Using the unnamed code, we computed the product of resistivity and mean free path and elastic constant C11 of 12 crystals of three elements at the PBEsol level. The results are listed in the table.

| crystal | structure | resistivity × mean free path (×10⁻¹⁶ Ω m²) | C11 (GPa) |
|---|---|---|---|
| Sc3ZnO | Pm-3m | 19.7 | 226 |
| TaAl2Ru3 | P4/mmm | 13.6 | 430 |
| VMoC2 | R-3m | 6.0 | 601 |
| InNi2Cu | I4/mmm | 9.8 | 224 |
| Cu2PtRh | I4/mmm | 5.8 | 300 |
| HfNbC2 | P-3m1 | 12.9 | 471 |
| Y3MgO | Pm-3m | 17.8 | 133 |
| TiTaAl2 | I4/mmm | 10.4 | 189 |
| NbGaN2 | P3m1 | 15.5 | 284 |
| TaW2C3 | P-6m2 | 13.8 | 646 |
| TiAlAg2 | P4mm | 11.0 | 187 |
| NiRuSi4 | P4/mmm | 13.1 | 223 |

- The product of resistivity and mean free path ranges from 5.8 ×10⁻¹⁶ Ω m² for Cu2PtRh to 19.7 ×10⁻¹⁶ Ω m² for Sc3ZnO.
- Within this set, the product of resistivity and mean free path and the elastic constant C11 show no clear relation to each other.
- The product of resistivity and mean free path of TaAl2Ru3 (13.6 ×10⁻¹⁶ Ω m²) is close to that of TaW2C3 (13.8 ×10⁻¹⁶ Ω m²), while the elastic constant C11 of TaAl2Ru3 (430 GPa) departs clearly from that of TaW2C3 (646 GPa).